For 17 films that contain aluminium, the work function, surface energy and density of states near the Fermi level were calculated with LDA, using GPAW 26.7.0. The table collects the results.

```json
[
  {"crystal": "Al8Co3(100)", "crystal structure": "C2/m", "film": "8.0 Å", "work function (eV)": 4.06, "surface energy (J/m²)": 1.065, "DOS within 0.2 eV of the Fermi level (states/eV per atom)": 0.4},
  {"crystal": "Al5Co2(001)", "crystal structure": "C2/m", "film": "17.8 Å", "work function (eV)": 4.26, "surface energy (J/m²)": 1.599, "DOS within 0.2 eV of the Fermi level (states/eV per atom)": 0.5},
  {"crystal": "Al5Cu(001)", "crystal structure": "P2/m", "film": "13.3 Å", "work function (eV)": 4.31, "surface energy (J/m²)": 0.963, "DOS within 0.2 eV of the Fermi level (states/eV per atom)": 0.4},
  {"crystal": "Al2Ru(311)", "crystal structure": "antifluorite", "film": "12.2 Å", "work function (eV)": 4.32, "surface energy (J/m²)": 2.103, "DOS within 0.2 eV of the Fermi level (states/eV per atom)": 0.5},
  {"crystal": "MgAl2InSi2(100)", "crystal structure": "Pmn2_1", "film": "7.9 Å", "work function (eV)": 4.33, "surface energy (J/m²)": 0.886, "DOS within 0.2 eV of the Fermi level (states/eV per atom)": 0.4},
  {"crystal": "Al3GaIn2As6(100)", "crystal structure": "C2/m", "film": "6.8 Å", "work function (eV)": 4.34, "surface energy (J/m²)": 0.663, "DOS within 0.2 eV of the Fermi level (states/eV per atom)": 0.3},
  {"crystal": "Al5Cu2(010)", "crystal structure": "P-1", "film": "5.7 Å", "work function (eV)": 4.35, "surface energy (J/m²)": 1.140, "DOS within 0.2 eV of the Fermi level (states/eV per atom)": 0.4},
  {"crystal": "TiTaAl4(010)", "crystal structure": "Amm2", "film": "3.9 Å", "work function (eV)": 4.39, "surface energy (J/m²)": 2.070, "DOS within 0.2 eV of the Fermi level (states/eV per atom)": 0.7},
  {"crystal": "Al2Au(111)", "crystal structure": "antifluorite", "film": "13.9 Å", "work function (eV)": 4.45, "surface energy (J/m²)": 1.263, "DOS within 0.2 eV of the Fermi level (states/eV per atom)": 0.4},
  {"crystal": "AlNi(10-11)", "crystal structure": "P6/mmm", "film": "7.6 Å", "work function (eV)": 4.52, "surface energy (J/m²)": 2.637, "DOS within 0.2 eV of the Fermi level (states/eV per atom)": 0.6},
  {"crystal": "Al4CuRu(11-20)", "crystal structure": "R-3m", "film": "4.0 Å", "work function (eV)": 4.54, "surface energy (J/m²)": 1.607, "DOS within 0.2 eV of the Fermi level (states/eV per atom)": 0.7},
  {"crystal": "Ta2NbAl9(100)", "crystal structure": "C2/m", "film": "6.8 Å", "work function (eV)": 4.62, "surface energy (J/m²)": 1.940, "DOS within 0.2 eV of the Fermi level (states/eV per atom)": 0.5},
  {"crystal": "Al3Co(111)", "crystal structure": "Cu3Au type", "film": "4.3 Å", "work function (eV)": 4.66, "surface energy (J/m²)": 1.161, "DOS within 0.2 eV of the Fermi level (states/eV per atom)": 0.7},
  {"crystal": "NbAlRu2(110)", "crystal structure": "Heusler", "film": "8.6 Å", "work function (eV)": 4.74, "surface energy (J/m²)": 2.893, "DOS within 0.2 eV of the Fermi level (states/eV per atom)": 0.6},
  {"crystal": "AlRu(001)", "crystal structure": "P2_13", "film": "7.1 Å", "work function (eV)": 4.75, "surface energy (J/m²)": 2.524, "DOS within 0.2 eV of the Fermi level (states/eV per atom)": 0.9},
  {"crystal": "MnAl2Ni(110)", "crystal structure": "P4/mmm", "film": "7.8 Å", "work function (eV)": 4.87, "surface energy (J/m²)": 2.142, "DOS within 0.2 eV of the Fermi level (states/eV per atom)": 0.6},
  {"crystal": "AlCo(110)", "crystal structure": "CsCl type", "film": "11.9 Å", "work function (eV)": 5.13, "surface energy (J/m²)": 2.502, "DOS within 0.2 eV of the Fermi level (states/eV per atom)": 0.5}
]
```

Crystals with a larger work function mostly have a higher surface energy as well. Compare Al3Co(111) with Al2Ru(311): a larger work function for Al3Co(111) (4.66 eV against 4.32 eV) comes with a lower surface energy (1.161 J/m² against 2.103 J/m²).

With almost equal work functions (4.52 eV and 4.54 eV), AlNi(10-11) and Al4CuRu(11-20) still differ clearly in surface energy, at 2.637 J/m² and 1.607 J/m². The work function ranges from 4.06 eV for Al8Co3(100) to 5.13 eV for AlCo(110).